# The maximum shift of a host atom and maximum gap near the Fermi level of point defects in crystals that contain germanium

The table below lists the maximum shift of a host atom and maximum gap near the Fermi level of 13 point defects in crystals that contain germanium, as calculated with PBE in the unnamed code.

```
crystal,crystal structure,defect,max. shift of a host atom (Å),max. gap near the Fermi level (eV)
SiGe,Cm,"Ge interstitial, cell of 49 atoms",0.163,0.4
MgTi2GeO6,R3,"Mg vacancy, cell of 39 atoms",0.446,1.3
Hf5GeN8,I-4,"Hf vacancy (site 1 of 2), cell of 27 atoms",0.845,1.5
Zn4SiGeO8,I-4,"O interstitial, cell of 43 atoms",0.750,1.8
Ge2SiN4,Cc,"Ge vacancy (site 1 of 2), cell of 27 atoms",0.108,1.6
GaAuGeSe4,I-4,"Ge-on-Se antisite, cell of 35 atoms",0.325,0.4
TlGeI3,Cmcm,"I vacancy (site 2 of 2), cell of 29 atoms",0.353,1.7
MgZnGe4O10,Amm2,"Ge vacancy (site 2 of 2), cell of 47 atoms",1.036,1.5
LaYGeO5,Pc,"H interstitial, cell of 33 atoms",0.846,2.3
SiGe5N8,Pm,"Ge vacancy (site 4 of 5), cell of 41 atoms",0.279,1.7
Sc2ZnGeO6,R3,"Sc vacancy (site 2 of 2), cell of 39 atoms",1.515,2.5
Si3GeO8,Cmmm,"Si-on-Ge antisite, cell of 48 atoms",0.081,3.6
Zn2GeSnO6,R3,"Sn vacancy, cell of 39 atoms",0.469,1.4
```

The largest maximum shift of a host atom in the table was that of the Sc vacancy in Sc2ZnGeO6 (1.515 Å), and the smallest was that of the Si-on-Ge antisite in Si3GeO8 (0.081 Å). Knowing the maximum shift of a host atom of a crystal in this table gave little indication of its maximum gap near the Fermi level. The 4 crystals that contain zinc had a mean maximum shift of a host atom of 0.943 Å, compared with 0.383 Å for the others.